The table below lists the lattice parameter a, formation energy and degree of spin polarisation near the Fermi level of 7 crystals of space group P4mm that contain nickel. All values were calculated with PBE in the unnamed code.

```
crystal      a (Å)  formation energy (eV/atom)  degree of spin polarisation (%)
NiBiSO2       3.79                      -0.668                               12
Fe2Co2Ni3Pt   3.63                      -0.100                               51
FeCoNiPt      2.89                      -0.047                               63
MnFeCoNi      2.89                      -0.016                               65
FeCoNiPd      2.88                       0.009                               69
Co3NiPtSi5    2.80                      -0.320                               46
Mn2Fe2Ni5Pt   2.66                      -0.027                               42
```

- In this table, a higher degree of spin polarisation near the Fermi level mostly goes along with a higher formation energy.
- Mn2Fe2Ni5Pt and Fe2Co2Ni3Pt are one counterexample. The degree of spin polarisation near the Fermi level of Fe2Co2Ni3Pt (51 %) is higher than that of Mn2Fe2Ni5Pt (42 %), but the formation energy of Fe2Co2Ni3Pt (-0.100 eV/atom) is lower than that of Mn2Fe2Ni5Pt (-0.027 eV/atom).
- Looking at the degree of spin polarisation near the Fermi level column, FeCoNiPd comes out on top with 69 % and NiBiSO2 at the bottom with 12 %.